The table below lists the ionisation energy, surface energy, mean nearest-neighbour distance and electron affinity of 15 films that contain boron, calculated with PBEsol in VASP 6.6.1.

```
crystal,crystal structure,film,ionisation energy (eV),surface energy (J/m²),mean nearest-neighbour distance (Å),electron affinity (eV)
BN(11-20),wurtzite,5.1 Å,6.6,2.482,1.463,2.775
BSbO4(100),I-4,12.0 Å,6.6,1.134,1.532,4.308
LiBeBO3(010),P-1,4.0 Å,5.9,1.319,1.489,1.564
GaB2N3(100),Imm2,8.2 Å,5.9,1.752,1.585,3.713
B4PN3(010),Cm,5.2 Å,5.6,1.013,1.512,4.276
GaCu2BS4(100),I-4,10.2 Å,5.5,1.100,2.023,4.547
B2PN(11-20),R3m,5.8 Å,5.4,0.199,1.573,4.269
AlBN2(11-20),R3m,5.7 Å,5.3,0.968,1.549,2.706
AlB2N3(11-20),P3m1,8.2 Å,5.3,1.324,1.563,3.066
GaBN2(11-20),P3m1,8.6 Å,5.2,0.632,1.604,3.079
B3SbAs2(11-20),P3m1,3.5 Å,5.2,1.079,2.012,4.198
AlB4As5(11-20),R3m,7.0 Å,5.1,1.073,2.070,4.692
GaBSbAs(11-20),R3m,7.7 Å,4.9,0.796,2.188,4.346
GaBSbN(11-20),P3m1,3.4 Å,4.8,0.176,1.728,3.326
LaB6(111),Pm-3m,4.8 Å,4.1,1.895,1.809,3.947
```

The largest mean nearest-neighbour distance in the table was found for GaBSbAs(11-20), at 2.188 Å. The smallest mean nearest-neighbour distance was that of BN(11-20), at 1.463 Å. Crystals with a larger mean nearest-neighbour distance mostly had a lower ionisation energy, though not in every case. Comparing GaCu2BS4(100) with GaBN2(11-20) gave an exception. GaCu2BS4(100) had a larger mean nearest-neighbour distance, 2.023 Å against 1.604 Å, and still an ionisation energy that was higher, 5.5 eV against 5.2 eV. GaB2N3(100) and AlBN2(11-20) also went against the trend: GaB2N3(100) had the larger mean nearest-neighbour distance (1.585 Å against 1.549 Å), yet its ionisation energy was higher than that of AlBN2(11-20) (5.9 eV against 5.3 eV).